The table below lists the electron affinity, ionisation energy and band gap of 19 sheets that contain antimony, as calculated with r2SCAN+D3(BJ) in GPAW.

| crystal | form | electron affinity (eV) | ionisation energy (eV) | band gap (eV) |
|---|---|---|---|---|
| SbAsO4 | single layer | 2.66 | 6.97 | 4.315 |
| Sb2S2O | single layer | 3.33 | 5.57 | 2.240 |
| SiSbTe3 | single layer | 3.79 | 5.12 | 1.329 |
| SbI3 | 2 layers | 3.88 | 6.26 | 2.373 |
| SbBr3 | 4 layers | 3.91 | 6.87 | 2.951 |
| SbAsI6 | single layer | 3.94 | 6.23 | 2.291 |
| BiSbS2I2 | 2 layers | 3.94 | 5.89 | 1.949 |
| Sb2S3 | single layer | 4.05 | 5.62 | 1.571 |
| AgSbP2Se6 | 2 layers | 4.09 | 5.54 | 1.456 |
| Sb2Te3 | single layer | 4.16 | 5.08 | 0.918 |
| BiSb3Te6 | single layer | 4.21 | 5.20 | 0.989 |
| InSb2S4Cl | 2 layers | 4.26 | 6.11 | 1.852 |
| Sb2Te2Se | single layer | 4.35 | 5.21 | 0.860 |
| Sb4Te5Se | 3 layers | 4.35 | 4.79 | 0.442 |
| Sb2TeSe2 | turned 180°, Se over Se | 4.57 | 5.48 | 0.907 |
| BiSb3Te3Se3 | 2 layers | 4.59 | 5.13 | 0.538 |
| BiSbTeSe2 | single layer | 4.63 | 5.77 | 1.144 |
| Bi2Sb4Te3Se6 | 2 layers | 4.66 | 5.47 | 0.810 |
| Sb2Se3 | single layer | 4.76 | 5.55 | 0.792 |

With 6.97 eV, SbAsO4 shows the highest ionisation energy of the set, while Sb4Te5Se, with 4.79 eV, shows the lowest. A tendency can be seen for the ionisation energy to be higher in those crystals whose band gap is larger.

An exception is SiSbTe3 compared with Sb2Se3: its band gap is larger, 1.329 eV against 0.792 eV, yet its ionisation energy, 5.12 eV, is lower than the 5.55 eV of Sb2Se3. For the subset of 9 crystals that contain tellurium, the average ionisation energy amounts to 5.25 eV, whereas the other crystals give an average of 6.06 eV.